## Gap between filled and empty levels and maximum atomic spin moment for a set of point defects in crystals that contain nitrogen

For 12 point defects in crystals that contain nitrogen, the gap between filled and empty levels and maximum atomic spin moment were calculated with HSE06, using VASP, and the results are collected in the following table. The geometries were not optimised in this step, having previously been relaxed with r2SCAN.

```
crystal,crystal structure,defect,gap between filled and empty levels (eV),max. spin moment of an atom (μB)
AlGa5N6,R3,20% Fe,2.909,4.030
SiN2,Pa-3,"W-doped, cell of 48 atoms",1.728,1.563
Ca2NiN2,I4/mmm,"In-doped, cell of 30 atoms",0.708,1.247
GaN,wurtzite,"Na-doped, cell of 36 atoms",0.165,0.345
BeSiN2,Pna2_1,"In-doped, cell of 32 atoms",0.310,0.329
Ti2N2O,Cc,25% C,1.063,0.316
AlN,wurtzite,"Ge-doped, cell of 36 atoms",0.670,0.220
Sc3Al4GaN8,Cm,"N vacancy (site 4 of 8), cell of 31 atoms",1.080,0.176
Cu3N,ReO3 type,11.1% Si,0.293,0.160
Ge2SiN4,I-42d,"Ga-doped, cell of 28 atoms",0.000,0.153
Ba2H3NO6,P-62m,"K-doped, cell of 24 atoms",0.164,0.139
ScN,zinc blende,"N vacancy, cell of 31 atoms",0.000,0.045
```

The maximum atomic spin moment and the gap between filled and empty levels rise together in most cases, though not in every pair of crystals. Na-doped GaN departs from this tendency. Its maximum atomic spin moment is larger than that of the N vacancy in Sc3Al4GaN8 (0.345 μB against 0.176 μB), yet its gap between filled and empty levels is smaller (0.165 eV against 1.080 eV). The 3 crystals that contain aluminium have a mean gap between filled and empty levels of 1.553 eV, compared with 0.492 eV for the remainder.